# Screening results: work function and density of states near the Fermi level for films with (11-20) faces

Using SIESTA 5.4.2 with PBEsol, we computed the work function and density of states near the Fermi level for a set of 13 films with (11-20) faces, listed in the table that follows. We took structures that had already been relaxed with PBE.

\begin{tabular}{lrrrr}
\hline
crystal & crystal structure & film & work function (eV) & DOS within 0.2 eV of the Fermi level (states/eV per atom) \\
\hline
Ti3WC4(11-20) & R-3m & 7.7 Å & 3.81 & 0.4 \\
MoC(11-20) & WC type & 7.3 Å & 4.02 & 0.5 \\
Al3NiPt(11-20) & P3m1 & 8.3 Å & 4.57 & 0.3 \\
CoNiAs2(11-20) & P-3m1 & 5.4 Å & 4.78 & 0.8 \\
Nb2CN(11-20) & R-3m & 9.5 Å & 3.52 & 0.5 \\
HfTaNb2N4(11-20) & P3m1 & 7.5 Å & 3.62 & 0.6 \\
FeSb(11-20) & NiAs type & 4.0 Å & 4.35 & 1.4 \\
MoP(11-20) & WC type & 11.3 Å & 4.58 & 0.7 \\
CoCu(11-20) & WC type & 3.7 Å & 4.26 & 1.2 \\
TaVN2(11-20) & P-6m2 & 4.3 Å & 3.70 & 1.0 \\
TiNbN2(11-20) & P3m1 & 8.0 Å & 3.23 & 0.6 \\
NbMoN2(11-20) & P6\_3/mmc & 7.2 Å & 3.67 & 0.6 \\
Al3Cu(11-20) & R-3m & 5.7 Å & 4.03 & 0.4 \\
\hline
\end{tabular}

The work function does not follow the density of states near the Fermi level in any obvious way here. For the 5 entries that contain nitrogen, the mean work function comes to 3.55 eV, while the remaining crystals average 4.30 eV.